Calculated with PBE in GPAW, the surface energy, density of states near the Fermi level, net spin moment per atom and work function of 10 films with (110) faces are collected in the table below.

| crystal | crystal structure | film | surface energy (J/m²) | DOS within 0.2 eV of the Fermi level (states/eV per atom) | net moment per atom (μB) | work function (eV) |
|---|---|---|---|---|---|---|
| HfCo(110) | CsCl type | 6.7 Å | 1.761 | 0.68 | 0.0 | 4.0 |
| BeCo(110) | CsCl type | 7.3 Å | 2.712 | 1.04 | 0.4 | 5.0 |
| Ni(110) | fcc | 8.7 Å | 2.322 | 1.87 | 0.7 | 4.6 |
| MnAlInCu(110) | P4mm | 4.2 Å | 0.988 | 0.65 | 0.9 | 4.3 |
| CoRh(110) | P4/mmm | 5.6 Å | 2.360 | 1.73 | 0.9 | 4.8 |
| Mn3Si(110) | Fm-3m | 6.0 Å | 2.684 | 1.16 | 1.0 | 4.7 |
| MnNiAs(110) | half-Heusler | 10.0 Å | 1.287 | 0.38 | 1.3 | 4.4 |
| ZnFeCo2(110) | P4/mmm | 6.1 Å | 2.000 | 1.00 | 1.4 | 4.8 |
| Mn2ZnAl(110) | P4/mmm | 5.8 Å | 1.754 | 0.73 | 1.5 | 4.3 |
| MnFeNi2(110) | P4/mmm | 7.4 Å | 2.032 | 0.87 | 2.0 | 4.4 |

Crystals with a higher surface energy mostly have a higher density of states near the Fermi level as well, though not in every case. Against the tendency, BeCo(110) shows a higher surface energy than Ni(110) (2.712 J/m² vs. 2.322 J/m²), while its density of states near the Fermi level is lower (1.04 states/eV per atom vs. 1.87 states/eV per atom). Of all entries, Ni(110) has the highest density of states near the Fermi level at 1.87 states/eV per atom, while MnNiAs(110) has the lowest at 0.38 states/eV per atom. For the 5 entries that contain manganese, the mean density of states near the Fermi level comes to 0.76 states/eV per atom. For the rest it is 1.26 states/eV per atom.